## Crystals of space group P-6m2 that contain nitrogen: calculated phonon-limited resistivity at 300 K, lattice parameter a and density

For 7 crystals of space group P-6m2 that contain nitrogen, the phonon-limited resistivity at 300 K, lattice parameter a and density were calculated with PBEsol using ABINIT, and the values are given below. The mean atomic mass in the table is not a result of the calculations but follows from the formula.

```
crystal  resistivity from phonons at 300 K (μΩ cm)  a (Å)  density (g/cm³)  mean atomic mass (u)
HfTaN2                                          22   3.02           14.820                    97
HfNbN2                                          24   3.02           11.415                    75
HfTiN2                                          18   3.03           10.176                    64
ZrMoN2                                          74   2.98            8.338                    54
ZrNbN2                                          24   3.04            7.962                    53
TiMoN2                                          54   2.84            7.392                    43
TiNbN2                                          34   2.91            6.936                    42
```

The highest phonon-limited resistivity at 300 K in the table is found for ZrMoN2 (74 μΩ cm), the lowest for HfTiN2 (18 μΩ cm). Crystals with a larger lattice parameter a tend to have a lower phonon-limited resistivity at 300 K. This tendency is not followed by ZrNbN2 and HfTaN2. Although ZrNbN2 has the larger lattice parameter a (3.04 Å, compared with 3.02 Å for HfTaN2), its phonon-limited resistivity at 300 K of 24 μΩ cm is higher than the 22 μΩ cm of HfTaN2. The mean phonon-limited resistivity at 300 K is 21 μΩ cm for the 3 crystals that contain hafnium and 46 μΩ cm for all others.